### Table of ionisation energy, electron affinity and mean nearest-neighbour distance for films with (11-20) faces

The ionisation energy, electron affinity and mean nearest-neighbour distance given below were computed for 11 films with (11-20) faces at the PBEsol level, with Quantum ESPRESSO 7.5 used for all runs.

\begin{tabular}{lrrrrr}
\hline
crystal & crystal structure & film & ionisation energy (eV) & electron affinity (eV) & mean nearest-neighbour distance (Å) \\
\hline
AlGaO3(11-20) & R3c & 7.3 Å & 7.071 & 4.786 & 1.8475 \\
BeCdSeS(11-20) & R3m & 3.9 Å & 6.288 & 3.499 & 2.1558 \\
Hg5Se2S3(11-20) & R3m & 6.4 Å & 5.614 & 4.581 & 2.5126 \\
Al2Ga5In3N10(11-20) & – & 8 Å, Al at the surface & 5.569 & 4.551 & 1.9148 \\
GaP(11-20) & wurtzite & 7.7 Å & 5.552 & 3.887 & 2.3179 \\
Ge5Te2Se2S(11-20) & R3m & 4.0 Å & 4.737 & 3.963 & 2.5703 \\
MgTiIn2N4(11-20) & P-6m2 & 7.0 Å & 4.697 & 3.891 & 2.0083 \\
TiSiC2(11-20) & P6\_3mc & 8.1 Å & 4.335 & 3.715 & 1.8794 \\
ScGaN2(11-20) & R3m & 8.3 Å & 4.275 & 2.705 & 1.9491 \\
YAl2InN4(11-20) & R3m & 7.8 Å & 4.011 & 3.191 & 2.0431 \\
CaAlAs(11-20) & P3m1 & 7.9 Å & 3.316 & 2.990 & 2.6259 \\
\hline
\end{tabular}

Ionisation energy and electron affinity follow each other loosely: the crystals with a higher ionisation energy are mostly those with a larger electron affinity. Exceptions exist, such as BeCdSeS(11-20) compared with Ge5Te2Se2S(11-20). The ionisation energy of BeCdSeS(11-20) (6.288 eV) is higher than that of Ge5Te2Se2S(11-20) (4.737 eV), but its electron affinity (3.499 eV) is smaller than 3.963 eV. In terms of electron affinity, AlGaO3(11-20) comes out on top with 4.786 eV, and ScGaN2(11-20) at the bottom with 2.705 eV. TiSiC2(11-20) and ScGaN2(11-20) have almost the same ionisation energy (4.335 eV and 4.275 eV), but clearly differ in electron affinity (3.715 eV and 2.705 eV).